### Density of states near the Fermi level, change in volume per atom and substitution energy results for tungsten-doped crystals

Calculations with PBEsol in the unnamed plane-wave code were carried out for 8 tungsten-doped crystals. The table lists the resulting density of states near the Fermi level, change in volume per atom and substitution energy.

```
crystal,crystal structure,defect,DOS within 0.4 eV of the Fermi level (states/eV per atom),change in volume (%),substitution energy (eV)
TiS,WC type,"W-doped, cell of 36 atoms",0.4,-0.3,2.721
VRh,P4/mmm,"W-doped, cell of 32 atoms",1.0,0.7,0.429
CrB,Cmcm,"W-doped, cell of 24 atoms",0.7,2.5,0.542
Ti2MoSi2,P4/mbm,"W-doped, cell of 30 atoms",0.5,-0.1,0.219
Nb2Cu3O8,P-1,"W-doped, cell of 26 atoms",0.3,-0.4,0.996
MoN,Amm2,"W-doped, −3% biaxial strain in the (10-10) plane, cell of 32 atoms",0.5,0.1,0.410
TaNbAl6,Cmmm,"W-doped, −0.75% biaxial strain in the (010) plane, cell of 32 atoms",0.2,-0.5,1.172
Al5Mo,P6_322,"W-doped, cell of 36 atoms",0.2,0.0,0.491
```

As a rule, where the density of states near the Fermi level was higher, the change in volume per atom was larger too. W-doped TiS and W-doped Al5Mo went against this trend. W-doped TiS had the higher density of states near the Fermi level of the two (0.4 states/eV per atom against 0.2 states/eV per atom), yet its change in volume per atom was smaller: −0.3 % against 0.0 %. The change in volume per atom was largest for W-doped CrB (2.5 %) and smallest for W-doped TaNbAl6 (−0.5 %). All defects were neutral, and their energies referred to atoms exchanged with the pure elements.